# Comparing elastic constant C13, maximum zone-centre phonon frequency without LO shift and elastic constant C44 in crystals that contain scandium

The table below collects the elastic constant C13, maximum zone-centre phonon frequency without LO shift and elastic constant C44 for 16 crystals that contain scandium, computed with MACE-MPA-0 in MACE. Here the calculations say nothing about whether each crystal can be made. Some of them exist only on paper.

```
crystal,structure,C13 (GPa),"max. phonon at Γ, no LO shift (cm⁻¹)",C44 (GPa)
CaMg4Sc,P-6m2,20.20,295,16
Sc2PBr3,P4/mmm,8.43,210,19
ScGaCu2S4,I-42m,58.47,331,26
Sc2GaInS6,P-6m2,57.56,385,30
Sc6TiTe2,P-62m,43.32,185,41
Sc2Al4FeGe2,I4/mmm,53.51,364,45
ScAl2GaN4,P3m1,94.53,779,48
ScInO3,R3,67.88,587,49
ScGaO3,R-3c,80.32,627,63
ScAlIn2N4,I-4,102.93,626,71
MgSc2HfO6,R3,90.09,650,79
ScFe5,P6/mmm,72.41,264,81
YSc2In2N5,R3m,83.48,563,91
LaScAl2O6,P-3m1,134.66,786,121
Y2ScN3,P-3m1,81.82,582,133
Sc4VN5,R-3m,103.64,635,142
```

Broadly, crystals with a higher maximum zone-centre phonon frequency without LO shift also have a higher elastic constant C13, though not every pair follows this. Not every pair fits. With 385 cm⁻¹, Sc2GaInS6 has a higher maximum zone-centre phonon frequency without LO shift than ScFe5 (264 cm⁻¹), and still its elastic constant C13 of 57.56 GPa is lower than that of ScFe5, 72.41 GPa. A further pair goes against the trend. Comparing ScAl2GaN4 with Sc4VN5, the maximum zone-centre phonon frequency without LO shift is 779 cm⁻¹ against 635 cm⁻¹, so ScAl2GaN4 has the higher maximum zone-centre phonon frequency without LO shift, while its elastic constant C13 comes out lower: 94.53 GPa against 103.64 GPa.